Calculated elastic constant C13, Young's modulus and minimum direct gap for crystals of three elements

For 7 crystals of three elements, the elastic constant C13, Young's modulus and minimum direct gap were calculated with r2SCAN using VASP 6.6.1, and the table gives the results.

| crystal | C13 (GPa) | Young's modulus (GPa) | minimum direct gap (eV) |
|---|---|---|---|
| Ga2InP3 (I-4m2) | 58.67 | 117 | 1.61 |
| NbCu3Se4 (I-42m) | 62.19 | 44 | 0.51 |
| InBP2 (R3m) | 49.91 | 129 | 0.47 |
| Mg2TeSe (I-42d) | 37.64 | 42 | 3.01 |
| Ga3SbAs2 (I-4m2) | 45.50 | 101 | 0.42 |
| HfSnO4 (P-42_1m) | 159.59 | 269 | 3.35 |
| InTlTe2 (I4/mcm) | 12.91 | 33 | 1.09 |

HfSnO4 has the highest elastic constant C13, 159.59 GPa, while InTlTe2 has the lowest, 12.91 GPa. In most pairs, the crystal with the higher Young's modulus also has the higher elastic constant C13. InBP2 and NbCu3Se4 run against this tendency: InBP2 has the higher Young's modulus (129 GPa against 44 GPa), yet its elastic constant C13 is lower, 49.91 GPa against 62.19 GPa.